**Data brief on films with (001) faces: density of states near the Fermi level and work function**

Below are the density of states near the Fermi level and work function of 10 films with (001) faces, each calculated with r2SCAN using VASP. Before these calculations, all structures were relaxed with PBE.

```
crystal	crystal structure	film	DOS within 0.2 eV of the Fermi level (states/eV per atom)	work function (eV)
Zr2HfN3(001)	I4/mmm	20.6 Å	0.330	1.95
Mn2As(001)	P4/nmm	19.0 Å	0.590	3.76
MnGe(001)	P2_13	7.1 Å	0.590	4.38
Ni3Sn4(001)	C2/m	5.1 Å	0.687	4.43
AuSn4(001)	Ccce	9.8 Å	0.428	4.45
NiSbS(001)	P2_13	8.9 Å	0.455	4.69
CuAsS(001)	Pnma	10.9 Å	0.430	5.01
Pt(001)	fcc	21.8 Å	1.818	5.72
YB12(001)	Fm-3m	3.7 Å	0.330	5.98
CuF2(001)	P2_1/c	4.7 Å	0.908	7.70
```

The work function does not follow the density of states near the Fermi level in any clear way here. Of all entries, CuF2(001) shows the largest work function, 7.70 eV. At the other end is Zr2HfN3(001), with 1.95 eV.